We calculated the shear modulus and density of 9 crystals of space group I4/mmm with MACE-MPA-0. The calculations were run in MACE 0.3.16, and the results are collected in the table below.

```
crystal	shear modulus (GPa)	density (g/cm³)
FeCoPt6	96.21	18.0
InAuSn	5.99	9.9
TaNb5Co4Cu2	45.53	9.6
Co4Rh	103.71	9.6
Mn3GaCo4	100.82	8.2
Zr4NbN5	112.90	7.3
Al2Co	60.85	5.0
Nb2Se5	8.25	3.4
Sr3Ca5	6.42	2.1
```

The shear modulus does not follow the density in any clear way across the crystals listed. The 5 crystals that contain cobalt have a mean shear modulus of 81.42 GPa. For the others the mean is 33.39 GPa.